Table of electron affinity, band gap and ionisation energy, films with (100) faces

This table covers 12 films with (100) faces. The columns give electron affinity, band gap and ionisation energy, calculated with PBEsol in the unnamed plane-wave code.

| crystal | crystal structure | film | electron affinity (eV) | band gap (eV) | ionisation energy (eV) |
|---|---|---|---|---|---|
| ZrHfO4(100) | I-4m2 | 4.0 Å | 2.9 | 4.5 | 7.4 |
| Ag2SiSe3(100) | Cmc2_1 | 12.0 Å | 4.2 | 1.2 | 5.4 |
| ZnGeO3(100) | Pnma | 10.1 Å | 5.2 | 1.5 | 6.7 |
| In3AsP2(100) | Imm2 | 6.3 Å | 4.6 | 0.5 | 5.1 |
| Ba6Sr5Pb4S15(100) | – | 11 Å, Pb at the surface | 3.7 | 1.1 | 4.8 |
| ZrTiO4(100) | I-4m2 | 9.7 Å | 4.0 | 2.4 | 6.4 |
| HfSiO4(100) | Pmn2_1 | 8.9 Å | 2.5 | 3.2 | 5.7 |
| Pb3O4(100) | Pbam | 10.2 Å | 4.8 | 1.3 | 6.1 |
| Sc4AlN5(100) | I4/m | 3.5 Å | 2.4 | 1.5 | 3.9 |
| GeO2(100) | rutile | 8.9 Å | 6.2 | 2.2 | 8.4 |
| KAgTe(100) | P4/nmm | 9.4 Å | 2.6 | 0.9 | 3.5 |
| SiGe2Sn(100) | Pmn2_1 | 10.3 Å, H-capped | 3.6 | 0.9 | 4.5 |

ZrHfO4(100) has the largest band gap in the table, 4.5 eV. The smallest band gap belongs to In3AsP2(100), with 0.5 eV. Where the band gap is larger, the ionisation energy is mostly higher too. HfSiO4(100) does not follow this. Its band gap is larger than that of ZnGeO3(100), 3.2 eV against 1.5 eV. Yet its ionisation energy is lower: 5.7 eV against 6.7 eV. For the 6 crystals that contain oxygen, the band gap averages 2.5 eV. For the remaining crystals it averages 1.0 eV.